Calculated distance to the site's neighbours and maximum gap near the Fermi level of point defects in crystals that contain arsenic

The following table gives calculated values for the distance to the site's neighbours and maximum gap near the Fermi level of 8 point defects in crystals that contain arsenic. All values come from LDA calculations performed in GPAW.

| crystal | crystal structure | defect | mean distance to neighbours (Å) | max. gap near the Fermi level (eV) |
|---|---|---|---|---|
| Al4AsP3 | R3m | Te-doped, cell of 32 atoms | 2.6392 | 1.10 |
| AlGa2AsP2 | P3m1 | Te-doped, cell of 24 atoms | 2.6450 | 1.01 |
| Al3Ga4As7 | Cm | Se-doped, cell of 28 atoms | 2.5345 | 0.92 |
| GaAlAs2 | P3m1 | Be-doped, cell of 48 atoms | 2.2665 | 0.89 |
| Al2In2As3P | R3m | Mg-doped, cell of 32 atoms | 2.5305 | 0.73 |
| Al2Ga2As3P | Pm | 8.33% Si | 2.3894 | 0.67 |
| Al3BAs4 | R3m | Ga-doped, cell of 32 atoms | 2.4056 | 0.42 |
| AlGaSbAs | P3m1 | Ge-doped, −2% biaxial strain in the (0001) plane, cell of 36 atoms | 2.4040 | 0.33 |

- A larger maximum gap near the Fermi level is usually accompanied by a larger distance to the site's neighbours in this table.
- An exception is Be-doped GaAlAs2 compared with Ga-doped Al3BAs4. Its maximum gap near the Fermi level is larger: 0.89 eV versus 0.42 eV. Its distance to the site's neighbours is smaller: 2.2665 Å versus 2.4056 Å.
- Those 4 crystals in the table that contain phosphorus average 2.5510 Å in distance to the site's neighbours, while the others average 2.4026 Å.
- Of all the entries, Te-doped AlGa2AsP2 shows the largest distance to the site's neighbours (2.6450 Å) and Be-doped GaAlAs2 the smallest (2.2665 Å).